## Computed band gaps of crystals that contain oxygen

Here we list band gaps for 12 crystals that contain oxygen. The calculations used r2SCAN+D4 and were run in VASP 6.6.1. Structure relaxation was done with HSE06 prior to the calculations listed here. Note on mean atomic mass: it is derived from the formula alone.

```
crystal,mean atomic mass (u),band gap (eV)
BaBiO3 (R-3),79,0.53
Sr2Cu2SeOF2 (P4mm),54,0.72
InAgO2 (R-3m),64,0.72
GaInAg2O4 (P2/m),58,0.78
GaInAg2O4 (P2/c),58,0.83
GaAgO2 (R-3m),52,1.08
Sr4Cu4Se2SOF4 (I4mm),55,1.08
CaZnO2 (R-3m),34,2.71
SrZnO2 (R-3m),46,2.72
BaZnO2 (R-3m),59,2.78
TeO2 (P4_12_12),53,3.41
Si2N2O (Cmc2_1),20,5.60
```

In most cases, the mean atomic mass is lower where the band gap is larger. This is a tendency, not a rule. One exception is BaZnO2. It has a larger band gap than Sr2Cu2SeOF2 (2.78 eV against 0.72 eV), but its mean atomic mass is higher (59 u against 54 u). Series with one element going down a group: CaZnO2 2.71 eV, SrZnO2 2.72 eV, BaZnO2 2.78 eV. Each step gives a higher value of band gap.